### Crystals of two elements: maximum instantaneous d-shell moment and maximum lasting d-shell moment

The table lists the maximum instantaneous d-shell moment and maximum lasting d-shell moment of 7 crystals of two elements, calculated with PBEsol+DMFT in w2dynamics. All calculations use structures relaxed earlier with r2SCAN+D3(BJ). The DMFT results are for the paramagnetic state at 600 K.

| crystal | max. instantaneous moment of a d shell (μB) | max. lasting moment of a d shell (μB) |
|---|---|---|
| NiO2 (CdI2 type) | 1.198 | 0.000 |
| TiS2 (R3m) | 1.454 | 0.035 |
| NbS2 (R3m) | 1.695 | 0.245 |
| NbSe2 (R3m) | 1.710 | 0.289 |
| NbTe2 (R3m) | 1.760 | 0.303 |
| NbO2 (R3m) | 1.491 | 0.308 |
| NbTe2 (Pa-3) | 2.099 | 1.277 |

A larger maximum lasting d-shell moment tends to go with a larger maximum instantaneous d-shell moment. Against this, NbO2 has a larger maximum lasting d-shell moment than NbSe2 (0.308 μB against 0.289 μB) but a smaller maximum instantaneous d-shell moment (1.491 μB against 1.710 μB).